## Calculated net spin moment per atom and degree of spin polarisation near the Fermi level for crystals of space group R-3

Using GPAW with PBE, we calculated the net spin moment per atom and degree of spin polarisation near the Fermi level for 13 crystals of space group R-3. The table shows what came out.

```
crystal    net moment per atom (μB)  degree of spin polarisation (%)
Ni6Pd                         0.621                            79.76
FeNiSi2O6                     0.600                            99.98
MnFeO3                        0.200                            99.98
La2CoNiS6                     0.103                            11.94
Na2NiO6                       0.110                            19.77
La2AlNiO6                     0.100                            99.99
CuSnF6                        0.125                           100.00
CrSnF6                        0.465                             6.50
La2MnCoO6                     0.600                            97.25
La2AlRuO6                     0.100                            92.75
MnCrO3                        0.200                            93.51
FeCoO3                        0.730                             4.85
TiFeO3                        0.800                           100.00
```

The degree of spin polarisation near the Fermi level is almost identical for FeNiSi2O6 and CuSnF6, 99.98 % against 100.00 %, yet their net spin moments per atom differ clearly, 0.600 μB against 0.125 μB. For these crystals, the degree of spin polarisation near the Fermi level and the net spin moment per atom seem to vary independently of each other.

A calculation of this type does not establish that a crystal can be made, and some of the crystals considered here exist only on paper.